The table collects calculated distance to the site's neighbours and change in volume per atom for 8 point defects in crystals that contain fluorine. The method was r2SCAN, and the program VASP 6.6.1.

\begin{tabular}{lrrrr}
\hline
crystal & crystal structure & defect & mean distance to neighbours (Å) & change in volume (\%) \\
\hline
NaCoF4 & Cmmm & 25\% O & 1.6122 & -2.0 \\
AgBF5 & P4/n & 10\% O & 1.9613 & -1.6 \\
KIF4 & I4/mcm & S-doped, cell of 24 atoms & 1.7821 & -2.7 \\
LiAuF6 & R-3 & Ag-doped, cell of 32 atoms & 1.9021 & -0.6 \\
Na2LiF4 & spinel & 25\% In & 2.0941 & 0.1 \\
Ag2F & CdI2 type & 25\% C & 2.2801 & 0.3 \\
Cs2SiF6 & Fm-3m & B-doped, cell of 36 atoms & 1.6056 & -1.0 \\
LiMnF3 & R-3 & Ni-doped, cell of 40 atoms & 2.1612 & 1.9 \\
\hline
\end{tabular}

There is a tendency for change in volume per atom and distance to the site's neighbours to go together: a larger change in volume per atom generally comes with a larger distance to the site's neighbours. Compare B-doped Cs2SiF6 with S-doped KIF4. The change in volume per atom of B-doped Cs2SiF6 is -1.0 %, that of S-doped KIF4 -2.7 %, and yet the distance to the site's neighbours of B-doped Cs2SiF6 (1.6056 Å) is smaller than that of S-doped KIF4 (1.7821 Å). Looking down the column for change in volume per atom, we find the largest value for Ni-doped LiMnF3 (1.9 %) and the smallest for S-doped KIF4 (-2.7 %).